## Results for point defects in crystals that contain calcium: density of states near the Fermi level, defect formation energy, outward shift of the neighbours and maximum shift of a host atom

Listed below are the density of states near the Fermi level, defect formation energy, outward shift of the neighbours and maximum shift of a host atom of 8 point defects in crystals that contain calcium, as calculated with PBE using the unnamed plane-wave code.

| crystal | crystal structure | defect | DOS within 0.4 eV of the Fermi level (states/eV per atom) | defect formation energy (eV) | mean outward shift of neighbours (Å) | max. shift of a host atom (Å) |
|---|---|---|---|---|---|---|
| BaCaAl4 | Pmmm | Al-on-Ca antisite, cell of 24 atoms | 0.505 | 1.8 | 0.24 | 0.9 |
| CaAg4Bi2 | R-3m | Ca-on-Bi antisite, cell of 28 atoms | 0.225 | 0.2 | 0.07 | 0.6 |
| CaLaSn | P6_3/mmc | La vacancy, cell of 35 atoms | 0.699 | 0.5 | -0.07 | 0.5 |
| Ca3Al2Ge2 | Immm | Ca vacancy (7-fold site), cell of 34 atoms | 0.303 | 2.2 | -0.05 | 0.4 |
| CaCu5 | P6/mmm | Ca vacancy, cell of 35 atoms | 0.367 | 1.7 | -0.05 | 0.2 |
| SrCaCu10 | P6/mmm | Ca-on-Cu antisite (site 1 of 3), cell of 36 atoms | 0.415 | 1.5 | 0.15 | 0.2 |
| CaRh2 | cubic Laves | Rh-on-Ca antisite, cell of 24 atoms | 1.144 | 3.2 | -0.10 | 0.1 |
| CaLaCu4Ge4 | C2/m | Cu vacancy (site 2 of 2), cell of 29 atoms | 0.359 | 0.8 | -0.09 | 0.1 |

When the crystals are divided according to whether they contain copper, the mean maximum shift of a host atom is 0.2 Å for the 3 that do and 0.5 Å for those that do not. The maximum shifts of a host atom and outward shifts of the neighbours in the table are broadly correlated: crystals with a larger maximum shift of a host atom mostly show a larger outward shift of the neighbours. Counter to this tendency, the outward shift of the neighbours of the La vacancy in CaLaSn (-0.07 Å) is smaller than that of the Ca-on-Cu antisite in SrCaCu10 (0.15 Å), even though the maximum shift of a host atom of the La vacancy in CaLaSn is larger (0.5 Å vs 0.2 Å).